# Calculated change in volume per atom, substitution energy and gap between filled and empty levels of molybdenum-doped crystals

This table contains 10 molybdenum-doped crystals. For each, the change in volume per atom, substitution energy and gap between filled and empty levels were calculated with PBE in VASP 6.6.1.

```
crystal    crystal structure                                                             defect  change in volume (%)  substitution energy (eV)  gap between filled and empty levels (eV)
K2NbBiO6               Fm-3m                                         Mo-doped, cell of 40 atoms                 1.115                       1.8                                     0.000
VCu3S4                 P-43m                                         Mo-doped, cell of 32 atoms                 0.956                       2.0                                     0.000
TiZn               CsCl type                                         Mo-doped, cell of 32 atoms                −0.454                       1.2                                     0.000
GaInO3                   R32                                         Mo-doped, cell of 40 atoms                −0.382                       0.7                                     0.000
NbAlFe2              Heusler                                         Mo-doped, cell of 32 atoms                −0.483                       0.9                                     0.000
MgTa2O6             P4_2/mnm                                         Mo-doped, cell of 36 atoms                −0.498                       3.9                                     0.186
NbAlO4                  Cmmm  Mo-doped, +2% biaxial strain in the (001) plane, cell of 24 atoms                −0.952                       2.7                                     0.237
KNbF6               P4_2/mcm                                         Mo-doped, cell of 32 atoms                −0.240                       4.0                                     0.258
TaNbO5                    Cm                                         Mo-doped, cell of 28 atoms                −0.289                       3.0                                     0.448
ScAl2InO6                 R3                                         Mo-doped, cell of 40 atoms                 0.581                       6.0                                     0.562
```

The substitution energy and the gap between filled and empty levels tend to rise together: where the substitution energy is higher, the gap between filled and empty levels is mostly larger as well. The tendency does not hold for Mo-doped MgTa2O6 compared with Mo-doped NbAlO4. Although the substitution energy of Mo-doped MgTa2O6 is higher, at 3.9 eV against 2.7 eV, its gap between filled and empty levels of 0.186 eV is smaller than the 0.237 eV of Mo-doped NbAlO4.

Only neutral defects are considered. Atoms removed or added are exchanged with the pure elements.